For this exercise we computed the minimum direct gap and effective electron mass of 6 crystals that contain gallium with r2SCAN+D3(BJ), using VASP, and collected the results in the following table. The crystal structures used here had been relaxed beforehand with PBE. Keep in mind that the mean atomic mass needs no calculation at all: the formula alone determines it.

\begin{tabular}{lrrr}
\hline
crystal & mean atomic mass (u) & minimum direct gap (eV) & electron mass (mₑ) \\
\hline
Ga2SiO5 (Pnnm) & 31 & 3.829 & 0.360 \\
AlGa3O6 (R3) & 33 & 3.868 & 0.277 \\
Ga3AlN4 (R-3m) & 37 & 1.994 & 0.271 \\
AlGaIn2O6 (R3) & 42 & 2.592 & 0.242 \\
Ga5As4P (R3m) & 68 & 0.811 & 0.051 \\
Ga3SbAsP (Cm) & 73 & 0.506 & 0.046 \\
\hline
\end{tabular}

- The effective electron mass is largest for Ga2SiO5, at 0.360 mₑ, and smallest for Ga3SbAsP, at 0.046 mₑ.
- The ranking by effective electron mass is the exact reverse of the ranking by mean atomic mass, for every crystal in the table.
- A mean effective electron mass of 0.293 mₑ is found for the 3 crystals that contain oxygen, against 0.123 mₑ for all the others.